On the formation energy, mean nearest-neighbour distance, effective hole mass and band gap of crystals that contain oxygen

Listed below are the formation energy, mean nearest-neighbour distance, effective hole mass and band gap of 7 crystals that contain oxygen, each of them calculated at the PBE level with VASP.

| crystal | formation energy (eV/atom) | mean nearest-neighbour distance (Å) | hole mass (mₑ) | band gap (eV) |
|---|---|---|---|---|
| La2AlBiO6 (P-6m2) | -2.698 | 2.161 | 1.143 | 2.355 |
| TiPbSO2 (Amm2) | -1.768 | 2.131 | 0.262 | 1.276 |
| ZrHf2O6 (P-3m1) | -3.449 | 2.194 | 0.720 | 3.505 |
| Sr2TeO (R-3m) | -1.979 | 2.888 | 0.391 | 1.083 |
| LuYO3 (cubic perovskite) | -2.914 | 2.263 | 0.621 | 1.842 |
| LaBO3 (P2_1/m) | -3.108 | 1.587 | 1.431 | 4.095 |
| Zr2TiSiO8 (Cmmm) | -3.007 | 1.904 | 2.064 | 1.602 |

Broadly speaking, the formation energy falls as the band gap rises in this set, so that crystals with a larger band gap mostly show a lower formation energy. La2AlBiO6 runs against this tendency: its band gap of 2.355 eV is larger than that of Zr2TiSiO8 (1.602 eV), yet its formation energy, -2.698 eV/atom, is higher than the -3.007 eV/atom found for Zr2TiSiO8. Of all the crystals listed, LaBO3 shows the largest band gap (4.095 eV), while the smallest band gap belongs to Sr2TeO (1.083 eV).